# Minimum direct gap and volume per atom for a set of crystals of space group Pm-3m

The minimum direct gap and volume per atom in the following table were computed in ABINIT with PBE, for 10 crystals of space group Pm-3m. The mean atomic mass needs no calculation of this kind, since it follows from the formula of each crystal.

\begin{tabular}{lrrr}
\hline
crystal & minimum direct gap (eV) & mean atomic mass (u) & volume per atom (Å³) \\
\hline
Mg3ZnO4 & 3.22 & 25 & 9.755 \\
YAl3N4 & 1.40 & 28 & 10.567 \\
Ca3AsN & 0.71 & 42 & 21.577 \\
Mg3H3N & 3.49 & 13 & 10.753 \\
Na3IO & 2.00 & 42 & 21.267 \\
Na3ClO & 2.06 & 24 & 18.677 \\
Mg3AsH3 & 2.17 & 22 & 17.189 \\
Ca3BiN & 0.37 & 69 & 23.662 \\
ScAl3N4 & 2.12 & 23 & 9.364 \\
Li4Br3Cl & 5.19 & 38 & 20.005 \\
\hline
\end{tabular}

As a rule, a higher mean atomic mass goes with a larger volume per atom in this table, with some exceptions. Compare Mg3ZnO4 and Mg3AsH3: the mean atomic mass is higher for Mg3ZnO4 (25 u, against 22 u), but the volume per atom is smaller (9.755 Å³, against 17.189 Å³).